## Crystals that contain tellurium: effective electron mass and effective hole mass

Table 1 lists the effective electron mass and effective hole mass of 9 crystals that contain tellurium, calculated at the WC level with FLEUR MaX-R8.1. The crystal structures used here had previously been relaxed with PBE. Only the mean atomic mass is derived from the formula, not from the calculations.

```
crystal,electron mass (mₑ),hole mass (mₑ),mean atomic mass (u)
Ge2PbTe3 (P-3m1),0.101,0.080,123
ZnCdTe2 (P3m1),0.054,0.146,108
ZnTe (zinc blende),0.069,0.161,96
ZnGaInTe4 (I-4),0.085,0.181,109
MgZnTe2 (P-4m2),0.117,0.270,86
LaAgTeS (P2_1/c),0.361,0.323,102
ScBiSb2Te4Se2 (Pm),0.401,0.399,117
MgTe (zinc blende),0.163,0.402,76
LiYTe2 (R3m),2.442,1.039,88
```

The effective electron mass ranges from 0.054 mₑ for ZnCdTe2 to 2.442 mₑ for LiYTe2. Across the table, effective electron mass and effective hole mass broadly rise together. For Ge2PbTe3 and ZnTe, the trend does not hold: the effective electron mass is 0.101 mₑ for Ge2PbTe3 and 0.069 mₑ for ZnTe, whereas the effective hole mass is 0.080 mₑ and 0.161 mₑ, respectively, so the effective hole mass of Ge2PbTe3 is smaller.